For 8 chlorine vacancies in crystals that contain chlorine, the maximum atomic spin moment and defect formation energy were calculated with GPAW 26.7.0 at the PBE+D3(BJ) level and are given in the table.

| crystal | crystal structure | defect | max. spin moment of an atom (μB) | defect formation energy (eV) |
|---|---|---|---|---|
| ZrCl4 | P2/c | Cl vacancy (2-fold site), cell of 29 atoms | 0.32 | 1.42 |
| AlCl3 | C2/m | Cl vacancy (site 1 of 2), −1.5% biaxial strain in the (001) plane, cell of 31 atoms | 0.10 | 1.80 |
| HfTiCl8 | P2 | Cl vacancy (site 4 of 4), cell of 29 atoms | 0.52 | 2.92 |
| NbS2Cl2 | C2/m | Cl vacancy, cell of 29 atoms | 0.49 | 3.11 |
| ZrTiBr3Cl3 | P31m | Cl vacancy, cell of 23 atoms | 0.65 | 3.83 |
| MgZnCl4 | P2/m | Cl vacancy (next to 1 Mg and 2 Zn), cell of 23 atoms | 0.28 | 4.01 |
| HfCl4 | P2/c | Cl vacancy (2-fold site), cell of 29 atoms | 0.25 | 4.04 |
| HfNCl | Pmmn | Cl vacancy, cell of 23 atoms | 0.12 | 4.54 |

Comparing the maximum atomic spin moment with the defect formation energy for these crystals gives no clear relation. The Cl vacancy in HfNCl has the highest defect formation energy (4.54 eV) and the Cl vacancy in ZrCl4 the lowest (1.42 eV). The defects are neutral, and their energies are for atoms exchanged with the pure elements.